Calculated band gaps for crystals that contain sulfur

For 9 crystals that contain sulfur, AM05 calculations in Elk yield the band gaps shown in the table. We relax all structures with r2SCAN before these calculations. The mean atomic mass column reflects the formula of each crystal, not a computed value.

\begin{tabular}{lrr}
\hline
crystal & band gap (eV) & mean atomic mass (u) \\
\hline
TiS (NiAs type) & 0.0 & 40 \\
Ca2SeS (P4/mmm) & 2.1 & 48 \\
GeS (rock salt) & 0.0 & 52 \\
ZrTiSn2S8 (C2/m) & 0.2 & 53 \\
MgCdSeS (Pmm2) & 1.6 & 62 \\
LaSO (Cmce) & 1.4 & 62 \\
Ag6AsPS6 (R3) & 1.1 & 68 \\
Ag3AsS3 (R3c) & 1.0 & 71 \\
HfS (NiAs type) & 0.0 & 105 \\
\hline
\end{tabular}

The table shows no clear relation between the band gap and the mean atomic mass.